Data on point defects in crystals that contain carbon: gap between filled and empty levels and maximum shift of a host atom

This table gives gap between filled and empty levels and maximum shift of a host atom for 8 point defects in crystals that contain carbon. They were computed in the unnamed plane-wave code at the r2SCAN+rVV10 level.

```
crystal  crystal structure                                      defect  gap between filled and empty levels (eV)  max. shift of a host atom (Å)
C                     Fmmm            H interstitial, cell of 49 atoms                                     0.000                            0.0
GeSiC2               P-6m2  C vacancy (next to 3 Si), cell of 35 atoms                                     0.000                            0.0
SnC                 P6_3mc           Li interstitial, cell of 49 atoms                                     0.000                            0.1
CaC2                I4/mmm                Ca vacancy, cell of 47 atoms                                     0.034                            0.1
SiC4                  R-3m                Si vacancy, cell of 69 atoms                                     0.065                            0.2
Y2CS                  R-3m                 Y vacancy, cell of 27 atoms                                     0.000                            0.2
Na2PtC2              P-3m1                 C vacancy, cell of 29 atoms                                     0.346                            0.3
K2PdC2               P-3m1            C interstitial, cell of 31 atoms                                     0.295                            1.6
```

A larger gap between filled and empty levels is, as a rule, accompanied by a larger maximum shift of a host atom. The tendency does not hold for the Ca vacancy in CaC2 and the Y vacancy in Y2CS. Although the gap between filled and empty levels of the Ca vacancy in CaC2, 0.034 eV, is larger than that of the Y vacancy in Y2CS, 0.000 eV, its maximum shift of a host atom of 0.1 Å is smaller than the 0.2 Å of the Y vacancy in Y2CS.